Listed below are 11 crystals that contain tin with their volume per atom and Fermi velocity, as computed with PBE in VASP.

```
crystal               volume per atom (Å³)  mean Fermi velocity (×10⁵ m/s)
Ni2RuSn (Heusler)                     13.9                             1.5
CuSnO2 (I4mm)                         16.2                             3.0
Pt3Sn (Cu3Au type)                    16.7                             3.0
V2GeSn (R3m)                          19.6                             3.0
TaSn (P-3m1)                          24.8                             3.8
MoGeSnC (P3m1)                        18.8                             4.0
HgSnTeSe (P4/mmm)                     28.5                             6.3
Al2Sn (antifluorite)                  25.1                             7.9
InCuSnBi (P3m1)                       26.1                             8.3
AgSn (Pmmn)                           22.6                             9.2
GaSn (NiAs type)                      25.0                            10.9
```

The Fermi velocity is highest for GaSn, at 10.9 ×10⁵ m/s, and lowest for Ni2RuSn, at 1.5 ×10⁵ m/s. Crystals with a higher Fermi velocity generally have a larger volume per atom as well. Although AgSn has a higher Fermi velocity than HgSnTeSe (9.2 ×10⁵ m/s and 6.3 ×10⁵ m/s), its volume per atom of 22.6 Å³ is smaller than the 28.5 Å³ of HgSnTeSe. The tendency is also not followed by GaSn relative to InCuSnBi: with a higher Fermi velocity (10.9 ×10⁵ m/s as opposed to 8.3 ×10⁵ m/s), GaSn has a smaller volume per atom (25.0 Å³ as opposed to 26.1 Å³).